## Calculated lattice parameter c, density and maximum zone-centre phonon frequency without LO shift of crystals of space group P4_2/mnm

This table contains calculated lattice parameter c, density and maximum zone-centre phonon frequency without LO shift for 7 crystals of space group P4_2/mnm. Method: LDA. Code: SIESTA.

| crystal | c (Å) | density (g/cm³) | max. phonon at Γ, no LO shift (cm⁻¹) |
|---|---|---|---|
| WSe2 | 3.323 | 8.999 | 296.97 |
| WS2 | 3.168 | 7.724 | 506.58 |
| ZnO | 3.219 | 5.685 | 620.95 |
| SnO2 | 3.241 | 6.843 | 753.75 |
| WO2 | 2.660 | 11.100 | 772.99 |
| TiO2 | 2.927 | 4.373 | 820.35 |
| GeO2 | 2.909 | 6.165 | 838.08 |

The maximum zone-centre phonon frequency without LO shift ranges from 296.97 cm⁻¹ for WSe2 to 838.08 cm⁻¹ for GeO2. Crystals with a higher maximum zone-centre phonon frequency without LO shift tend to have a smaller lattice parameter c.

A deviation: SnO2 has maximum zone-centre phonon frequency without LO shift 753.75 cm⁻¹ and lattice parameter c 3.241 Å, while WS2 has maximum zone-centre phonon frequency without LO shift 506.58 cm⁻¹ and lattice parameter c 3.168 Å. Although the maximum zone-centre phonon frequency without LO shift of SnO2 is higher, its lattice parameter c is larger. In the series WO2 772.99 cm⁻¹, WS2 506.58 cm⁻¹, WSe2 296.97 cm⁻¹, only one element changes, descending its group, and the maximum zone-centre phonon frequency without LO shift falls at every step. Averaged over the 3 crystals that contain tungsten, the maximum zone-centre phonon frequency without LO shift is 525.51 cm⁻¹. The average over the others is 758.28 cm⁻¹.